**Crystals of three elements: Fermi velocities**

The table below lists the Fermi velocities of 16 crystals of three elements, calculated with revTPSS in VASP. Structural relaxation was done beforehand, with PBE. Unlike the other columns, the mean atomic mass was not calculated. It is fixed by the formula of each crystal.

| crystal | mean atomic mass (u) | mean Fermi velocity (×10⁵ m/s) |
|---|---|---|
| Ti2CN (R-3m) | 30 | 6.03 |
| Fe2CoSi (P4/mmm) | 50 | 2.24 |
| NbVP2 (Imm2) | 51 | 2.55 |
| AlCoCu2 (P2/m) | 53 | 3.92 |
| NbMoN2 (P-3m1) | 54 | 5.91 |
| TaSiC2 (R3m) | 58 | 3.67 |
| Co2PI (P-6m2) | 69 | 3.06 |
| Mn2ZnPd (P4/mmm) | 70 | 5.26 |
| Mn2ZnAg (P4/mmm) | 71 | 3.61 |
| VWSi (I4mm) | 88 | 3.71 |
| TiAlIr (P3m1) | 89 | 2.58 |
| Mn2ZnAu (P4/mmm) | 93 | 5.17 |
| HgSbSe2 (P3m1) | 120 | 2.59 |
| CoNiW2 (Pmmm) | 121 | 3.73 |
| Hf2GeSn (P3m1) | 137 | 4.91 |
| AlInBi2 (Pmmm) | 140 | 9.77 |

The highest Fermi velocity here is that of AlInBi2, 9.77 ×10⁵ m/s, and the lowest is found for Fe2CoSi, 2.24 ×10⁵ m/s. Knowing the mean atomic mass of a crystal in this table tells us little about its Fermi velocity.